Results for point defects in crystals that contain silicon: distance to the site's neighbours and maximum gap near the Fermi level

Each of the 6 point defects in crystals that contain silicon below is given with its distance to the site's neighbours and maximum gap near the Fermi level. These were calculated with PBE+D3(BJ) in GPAW 26.7.0.

```json
[
  {"crystal": "SiSeS", "crystal structure": "P3m1", "defect": "Sb-doped, cell of 27 atoms", "mean distance to neighbours (Å)": 2.604, "max. gap near the Fermi level (eV)": 0.3},
  {"crystal": "SiPBr", "crystal structure": "Ima2", "defect": "Te-doped, cell of 30 atoms", "mean distance to neighbours (Å)": 2.583, "max. gap near the Fermi level (eV)": 0.3},
  {"crystal": "SiSe2", "crystal structure": "Ibam", "defect": "Fe-doped, cell of 36 atoms", "mean distance to neighbours (Å)": 2.343, "max. gap near the Fermi level (eV)": 0.3},
  {"crystal": "GeSiC2", "crystal structure": "P-6m2", "defect": "As-doped, cell of 36 atoms", "mean distance to neighbours (Å)": 2.281, "max. gap near the Fermi level (eV)": 1.0},
  {"crystal": "SiO2", "crystal structure": "P4_2/mnm", "defect": "F-doped, cell of 24 atoms", "mean distance to neighbours (Å)": 1.980, "max. gap near the Fermi level (eV)": 4.1},
  {"crystal": "SiGe5N8", "crystal structure": "Pm", "defect": "20% Al", "mean distance to neighbours (Å)": 1.862, "max. gap near the Fermi level (eV)": 2.5}
]
```

In general, the larger the maximum gap near the Fermi level, the smaller the distance to the site's neighbours. Compare F-doped SiO2 and SiGe5N8 with 20% Al. The maximum gap near the Fermi level is larger for F-doped SiO2 (4.1 eV) than for SiGe5N8 with 20% Al (2.5 eV). The distance to the site's neighbours is larger for F-doped SiO2 (1.980 Å) than for SiGe5N8 with 20% Al (1.862 Å). The distance to the site's neighbours ranges from 1.862 Å for SiGe5N8 with 20% Al to 2.604 Å for Sb-doped SiSeS.